## Computed density and formation energy of crystals that contain molybdenum

For 15 crystals that contain molybdenum I ran PET-MAD-S 1.6+D3(BJ) calculations in UPET 0.3.1. The table gives the resulting density and formation energy.

| crystal | structure | density (g/cm³) | formation energy (eV/atom) |
|---|---|---|---|
| Mo2SeS3 | P-3m1 | 5.5 | -0.984 |
| W2MoSi6 | C222 | 8.9 | -0.367 |
| WMoSe4 | Pmmn | 7.9 | -0.693 |
| Mo4Se5S3 | P3m1 | 6.2 | -0.863 |
| MoSeS | P-3m1 | 6.0 | -0.903 |
| WMoTe4 | P-6m2 | 8.5 | -0.200 |
| WMoSe2S2 | P-6m2 | 7.3 | -0.871 |
| Mo2TeS3 | P2_1/m | 5.8 | -0.849 |
| MoSiN2F4 | Amm2 | 3.3 | -2.055 |
| WMoS4 | Cm | 6.4 | -1.045 |
| Li2Mo6P3Cl3 | Pm | 5.0 | -0.528 |
| W2MoSi3Ge3 | C2 | 10.2 | -0.136 |
| WMoSe4 | P-6m2 | 7.9 | -0.690 |
| Mo2SeS3 | P-6m2 | 5.5 | -0.986 |
| WMo2S6 | Cm | 5.9 | -1.053 |

The density is highest for W2MoSi3Ge3, with 10.2 g/cm³, and lowest for MoSiN2F4, with 3.3 g/cm³. Crystals with a higher formation energy mostly have a higher density too. One exception: Li2Mo6P3Cl3 has a higher formation energy than WMoS4, -0.528 eV/atom against -1.045 eV/atom, but its density is lower, 5.0 g/cm³ against 6.4 g/cm³. 8 crystals contain tungsten. Their density averages 7.9 g/cm³, against 5.3 g/cm³ for the remaining ones.